## Crystals of three elements: net spin moments per atom

Here are calculated net spin moments per atom for 8 crystals of three elements. The calculations were done with LDA in SIESTA. Structure relaxation was done earlier with r2SCAN, and I kept those structures here. The mean atomic mass needs no calculation and follows directly from each formula.

```
crystal           mean atomic mass (u)  net moment per atom (μB)
Cs2MnSe2 (Ibam)                  95.74                      1.00
Cs2MnS2 (Ibam)                   76.98                      1.00
Cs2MnTe2 (Ibam)                 115.19                      1.00
Hf4CrN5 (I4/m)                   83.60                      0.24
V4CrN5 (I4/m)                    32.58                      0.24
Ba2NiF6 (I4/mmm)                 49.70                      0.22
TiTaO4 (P-42_1m)                 48.80                      0.15
V6AlSn (Pm-3)                    56.42                      0.03
```

Averaged over the 3 crystals that contain caesium, the net spin moment per atom is 1.00 μB, against 0.18 μB for the rest. Sorting by net spin moment per atom puts the crystals roughly, but not exactly, in order of rising mean atomic mass. V4CrN5 does not fit the trend. Compared with V6AlSn, its net spin moment per atom is larger (0.24 μB against 0.03 μB), while its mean atomic mass is lower (32.58 u against 56.42 u).